# Mean nearest-neighbour distance and density across crystals that contain oxygen

Let's look at 10 crystals that contain oxygen. We use UPET 0.3.1 with PET-MAD-S 1.6+D3(BJ) to calculate their mean nearest-neighbour distance and density, and the table sums them up. Unlike the other columns, the mean atomic mass follows from the formula rather than from the calculations.

| crystal | structure | mean atomic mass (u) | mean nearest-neighbour distance (Å) | density (g/cm³) |
|---|---|---|---|---|
| ZrTiSi2O8 | P3 | 26.9 | 1.70 | 2.3 |
| HfSi2O6 | C222 | 36.7 | 1.65 | 3.6 |
| TiWO5 | I4mm | 44.5 | 1.84 | 4.3 |
| NaLiNb2O6 | R3 | 31.2 | 1.95 | 4.6 |
| Si2GeSnO8 | Pmmm | 31.3 | 1.82 | 5.7 |
| Ba3ZrTi2O9 | P-3m1 | 49.5 | 2.16 | 6.2 |
| Ba4Zr3TiO12 | Im-3m | 53.1 | 2.22 | 6.2 |
| SrSnO3 | I4/mcm | 50.9 | 2.15 | 6.4 |
| ZrHfO4 | I4_1/a | 55.6 | 2.06 | 8.3 |
| HfO2 | Pca2_1 | 70.2 | 2.06 | 10.5 |

Density and mean nearest-neighbour distance tend to move together here: a higher density usually comes with a larger mean nearest-neighbour distance. HfO2 breaks this: its density is 10.5 g/cm³ against 6.2 g/cm³ for Ba4Zr3TiO12, so it has the higher density, yet its mean nearest-neighbour distance of 2.06 Å is smaller than the 2.22 Å of Ba4Zr3TiO12.